**Crystals of four elements: density, Young's modulus, volume per atom and transverse speed of sound**

The table below lists the density, Young's modulus, volume per atom and transverse speed of sound of 13 crystals of four elements, calculated with SevenNet-0 in SevenNet.

```
crystal,density (g/cm³),Young's modulus (GPa),volume per atom (Å³),transverse speed of sound (km/s)
TiIr2RuO8 (Cmm2),8.376,179,10.926,2.791
Mg2ZrTiO6 (R3),4.207,170,11.199,3.930
ZrTiZn2O6 (R3),5.134,106,11.834,2.813
YSc6InN8 (C2/m),5.014,258,12.120,4.483
AlInCu2O4 (P-3m1),5.684,103,12.157,2.568
LuScNb2O8 (P2),5.947,135,12.419,2.902
Sr2TiBiO6 (P4/mmm),6.058,177,14.474,3.395
Co2Ni3Pd3Ge8 (Pm),8.511,74,14.562,1.762
Ba2TiPbO6 (P4/mmm),7.038,187,14.763,3.277
Ba2LaAsO6 (Fm-3m),6.336,150,15.317,3.015
BaSrPbF6 (P3m1),5.455,69,18.473,2.195
AlGaIn2Se6 (P-6m2),5.226,17,25.425,1.075
Cs3Mg3Br5Cl4 (P-1),3.557,21,31.525,1.509
```

In most cases a crystal with a higher Young's modulus than another also has a higher transverse speed of sound. Not every pair follows this. For TiIr2RuO8 and Ba2LaAsO6 the Young's modulus is 179 GPa and 150 GPa, and the transverse speed of sound is 2.791 km/s and 3.015 km/s, so TiIr2RuO8 has the higher Young's modulus but the lower transverse speed of sound.